# Table of maximum instantaneous d-shell moment and maximum lasting d-shell moment for crystals of space group Pmma

The table below covers 7 crystals of space group Pmma. Its columns give the maximum instantaneous d-shell moment and maximum lasting d-shell moment. None of these values was measured. They come from PBEsol+DMFT calculations in w2dynamics. Before these calculations, the structures had been relaxed with PBEsol. The DMFT results are for the paramagnetic state at 600 K. The mean atomic mass is not a calculated result. It follows from the formula.

```
crystal   mean atomic mass (u)  max. instantaneous moment of a d shell (μB)  max. lasting moment of a d shell (μB)
Fe3Ni2Pt                  80.0                                        2.664                                   2.36
MnFe3                     55.6                                        2.465                                   1.63
CoPd                      82.7                                        1.905                                   1.66
RuMo                      98.5                                        1.780                                   0.12
TiPd                      77.1                                        1.675                                   0.31
Ni2PtRu3                 102.6                                        1.598                                   0.26
RuW                      142.5                                        1.520                                   0.06
```

Compare the maximum lasting d-shell moment with the maximum instantaneous d-shell moment. On the whole, a larger maximum lasting d-shell moment comes with a larger maximum instantaneous d-shell moment. The tendency does not always hold. For CoPd the maximum lasting d-shell moment is 1.66 μB, for MnFe3 it is 1.63 μB. The maximum instantaneous d-shell moment of CoPd is 1.905 μB, which is smaller than the 2.465 μB of MnFe3. Compare MnFe3 with CoPd. The maximum lasting d-shell moment is almost equal (1.63 μB and 1.66 μB). The maximum instantaneous d-shell moment is not: 2.465 μB for MnFe3, 1.905 μB for CoPd. The largest maximum lasting d-shell moment belongs to Fe3Ni2Pt (2.36 μB). The smallest maximum lasting d-shell moment belongs to RuW (0.06 μB). The 3 crystals that contain ruthenium have a mean maximum lasting d-shell moment of 0.15 μB. For the others the mean is 1.49 μB.